The table below lists the bulk modulus, mean nearest-neighbour distance and formation energy of 13 crystals that contain titanium. All values were calculated with PBE in the unnamed code.

| crystal | structure | bulk modulus (GPa) | mean nearest-neighbour distance (Å) | formation energy (eV/atom) |
|---|---|---|---|---|
| Ti2N2O | I4/mmm | 169.3 | 1.8939 | -1.95 |
| TiSiC2 | P-4m2 | 180.3 | 1.9497 | -0.07 |
| TiVW2O8 | Immm | 220.2 | 1.9651 | -2.31 |
| TiIr2RuO8 | Pmmm | 251.5 | 1.9763 | -1.37 |
| Ti2Pb2SO5 | Amm2 | 59.6 | 2.0499 | -2.07 |
| TiZnSeC | R3m | 54.2 | 2.0762 | -0.02 |
| LiLaZrTiO6 | P2/m | 154.6 | 2.0970 | -3.03 |
| TiNb2N3 | Immm | 298.1 | 2.1496 | -1.23 |
| ZrHfTi2S8 | P2 | 56.9 | 2.3930 | -1.31 |
| Ti3CoPd2Ge3 | Amm2 | 154.7 | 2.4952 | -0.64 |
| HfTiSbP | P6_3mc | 116.5 | 2.5846 | -0.96 |
| Ti2SiGe | C2/m | 123.0 | 2.6178 | -0.50 |
| TiNbMo2 | Imm2 | 191.1 | 2.7198 | -0.13 |

The bulk modulus is highest for TiNb2N3 (298.1 GPa) and lowest for TiZnSeC (54.2 GPa). For these crystals, the mean nearest-neighbour distance and the bulk modulus appear to vary independently of each other. The mean nearest-neighbour distance hardly distinguishes TiZnSeC (2.0762 Å) from LiLaZrTiO6 (2.0970 Å), but the bulk modulus does: 54.2 GPa against 154.6 GPa.